# Band gap and effective electron mass for a set of crystals of four elements

The table lists 10 crystals of four elements with their band gap and effective electron mass. We calculate all values with LDA in VASP. The geometries are those relaxed with PBEsol, not with the method used for the values.

```
crystal,structure,band gap (eV),electron mass (mₑ)
AlIn2AsP2,P3m1,0.56,0.1
AlGa4InP6,R3,1.16,0.1
Na3AlSeC,Ima2,0.48,0.2
ZnCdGe4O10,Amm2,0.99,0.2
ScGaInN3,P3m1,1.48,0.4
BaZr2PbO6,Amm2,3.37,0.6
La3YSc4O12,Im-3m,2.59,0.6
AgAuRe2O8,I-4,1.06,0.8
NaAgAu2F8,I422,1.23,1.8
LaScSi2O7,C2,4.63,2.0
```

The 3 crystals that contain aluminium have a mean effective electron mass of 0.1 mₑ. The others have a mean of 0.9 mₑ. The band gap and the effective electron mass tend to rise together. A larger band gap usually goes with a larger effective electron mass. AgAuRe2O8 has a band gap of 1.06 eV and an effective electron mass of 0.8 mₑ. ScGaInN3 has a larger band gap, 1.48 eV. Its effective electron mass, 0.4 mₑ, is nonetheless smaller. This pair goes against the trend. Expect the band gaps from LDA to be smaller than measured ones, as they usually are.